Crystals of four elements, calculated density, mean nearest-neighbour distance and maximum zone-centre phonon frequency without LO shift

Below are density, mean nearest-neighbour distance and maximum zone-centre phonon frequency without LO shift of 7 crystals of four elements. We calculated them with UPET at the PET-OMat-S level.

| crystal | structure | density (g/cm³) | mean nearest-neighbour distance (Å) | max. phonon at Γ, no LO shift (cm⁻¹) |
|---|---|---|---|---|
| Hf2TiVO8 | P-4m2 | 7.601 | 1.99 | 678.12 |
| MgCd2MoO6 | I4/m | 6.140 | 2.02 | 796.88 |
| CaAl2GeO6 | Fm-3m | 4.145 | 2.03 | 763.50 |
| Si5Ge4Sn3C4 | Pm | 4.928 | 2.12 | 814.45 |
| Si6Ge7Pb2C | P3m1 | 5.040 | 2.38 | 689.84 |
| Mn3Ru3AsP2 | P-6 | 8.199 | 2.43 | 392.94 |
| Ni2CuAg3Sn2 | Pm | 9.521 | 2.70 | 186.96 |

- The highest maximum zone-centre phonon frequency without LO shift in the table belongs to Si5Ge4Sn3C4, at 814.45 cm⁻¹. The lowest belongs to Ni2CuAg3Sn2, at 186.96 cm⁻¹.
- On the whole, the density is lower in crystals whose maximum zone-centre phonon frequency without LO shift is higher.
- MgCd2MoO6 breaks the pattern when set beside CaAl2GeO6. Its maximum zone-centre phonon frequency without LO shift is higher (796.88 cm⁻¹ against 763.50 cm⁻¹). Its density, however, is higher (6.140 g/cm³ against 4.145 g/cm³).
- Among the entries, 3 contain germanium. Their maximum zone-centre phonon frequency without LO shift averages 755.93 cm⁻¹, while the other crystals average 513.73 cm⁻¹.

Some of these crystals exist only on paper. Calculations of this kind do not tell us which ones can be made.